## Table of volume per atom, maximum zone-centre phonon frequency without LO shift and formation energy: crystals that contain chlorine

For 10 crystals that contain chlorine we have calculated the volume per atom, maximum zone-centre phonon frequency without LO shift and formation energy with PET-OMat-S, and the runs were done in UPET 0.3.1. The results are tabulated below. The mean atomic mass given in the table is simply taken from the formula of each crystal.

```
crystal             structure  mean atomic mass (u)  volume per atom (Å³)  max. phonon at Γ, no LO shift (cm⁻¹)  formation energy (eV/atom)
CsRbICl                  P4mm                    95                  50.7                                 90.09                      −1.842
CsPbCl3      cubic perovskite                    89                  37.7                                109.86                      −1.699
Cs3RbCl4                 Cmmm                    78                  36.0                                138.28                      −2.060
Ag3AuCl4                P-43m                    83                  27.6                                193.55                      −0.440
CuAg3Cl4                P-43m                    66                  25.4                                217.60                      −0.573
Ca2Hf2SnCl5              Immm                    73                  24.4                                225.76                      −1.450
Ga2PCl                   R-3m                    51                  20.5                                239.43                      −0.359
Na2MoBr3Cl3               R3m                    54                  31.1                                307.63                      −1.235
Na3CrCl6                P-31c                    33                  25.1                                331.70                      −1.717
Li2CuCl3                P-3m1                    31                  16.9                                379.69                      −1.417
```

Maximum zone-centre phonon frequency without LO shift runs from 90.09 cm⁻¹ for CsRbICl up to 379.69 cm⁻¹ for Li2CuCl3. Taken across the table, the crystals with the higher maximum zone-centre phonon frequency without LO shift mostly show the lower mean atomic mass. It does not hold for Ag3AuCl4 against Cs3RbCl4: maximum zone-centre phonon frequency without LO shift 193.55 cm⁻¹ against 138.28 cm⁻¹, but mean atomic mass 83 u against 78 u, so the mean atomic mass of Ag3AuCl4 is higher. Averaged over the 3 crystals that contain caesium, the maximum zone-centre phonon frequency without LO shift is 112.74 cm⁻¹. For the remainder the average is 270.77 cm⁻¹.